Below you will find lattice parameter c and longitudinal speed of sound of 7 crystals of space group C222. The numbers come from GFN1-xTB calculations run in tblite 0.8.0.

```json
[
  {"crystal": "Al6P5N", "c (Å)": 5.4215, "longitudinal speed of sound (km/s)": 7.235},
  {"crystal": "Al6AsP5", "c (Å)": 5.5585, "longitudinal speed of sound (km/s)": 6.837},
  {"crystal": "AlGa2In2P5", "c (Å)": 5.7294, "longitudinal speed of sound (km/s)": 5.460},
  {"crystal": "Al4Ga2SbAs4P", "c (Å)": 5.6815, "longitudinal speed of sound (km/s)": 4.902},
  {"crystal": "In6AsP5", "c (Å)": 5.9896, "longitudinal speed of sound (km/s)": 4.514},
  {"crystal": "In6SbAsP4", "c (Å)": 6.0643, "longitudinal speed of sound (km/s)": 4.055},
  {"crystal": "In3As2P", "c (Å)": 6.0415, "longitudinal speed of sound (km/s)": 3.889}
]
```

Of all the crystals listed, Al6P5N has the highest longitudinal speed of sound (7.235 km/s) and In3As2P the lowest (3.889 km/s). Sorting by longitudinal speed of sound mostly sorts by lattice parameter c in reverse: crystals with a higher longitudinal speed of sound generally show a smaller lattice parameter c. The trend breaks for AlGa2In2P5 and Al4Ga2SbAs4P. With 5.460 km/s against 4.902 km/s, the longitudinal speed of sound of AlGa2In2P5 is higher, while its lattice parameter c of 5.7294 Å is larger than the 5.6815 Å of Al4Ga2SbAs4P. Crystals that contain aluminium (4 of them) average 6.109 km/s in longitudinal speed of sound, compared with 4.153 km/s for the remainder.